**Calculated gap between filled and empty levels and maximum atomic spin moment for point defects in crystals that contain lithium**

Listed are 9 point defects in crystals that contain lithium. For each, gap between filled and empty levels and maximum atomic spin moment were calculated with HSE06, using the unnamed code. Input structures: relaxed with r2SCAN.

| crystal | crystal structure | defect | gap between filled and empty levels (eV) | max. spin moment of an atom (μB) |
|---|---|---|---|---|
| LiLa2FeO6 | R-3 | F-doped, cell of 40 atoms | 1.82 | 2.75 |
| Li2O | antifluorite | 6.25% Cd | 0.47 | 0.11 |
| Li2Se | antifluorite | As-doped, cell of 48 atoms | 0.00 | 0.33 |
| LiCr3O8 | Pnnm | O vacancy (site 1 of 3), cell of 47 atoms | 1.90 | 2.39 |
| Li2TiF6 | P4_2/mnm | Fe-doped, cell of 36 atoms | 2.16 | 3.29 |
| LiAuF6 | R-3 | Ni-doped, cell of 32 atoms | 1.31 | 0.74 |
| LiGe2N3 | Cmc2_1 | N vacancy (3-fold site), cell of 35 atoms | 1.07 | 0.12 |
| Li3N | P6/mmm | C-doped, cell of 32 atoms | 0.00 | 0.46 |
| Na3LiAl4O8 | C2 | Al vacancy (site 1 of 3), cell of 31 atoms | 0.58 | 0.64 |

The data show a general tendency for maximum atomic spin moment to increase as gap between filled and empty levels increases. The N vacancy in LiGe2N3 departs from the tendency relative to C-doped Li3N: gap between filled and empty levels 1.07 eV against 0.00 eV, maximum atomic spin moment 0.12 μB against 0.46 μB. Its maximum atomic spin moment is thus smaller although its gap between filled and empty levels is larger. Maximum atomic spin moment: maximum 3.29 μB for Fe-doped Li2TiF6, minimum 0.11 μB for Li2O with 6.25% Cd.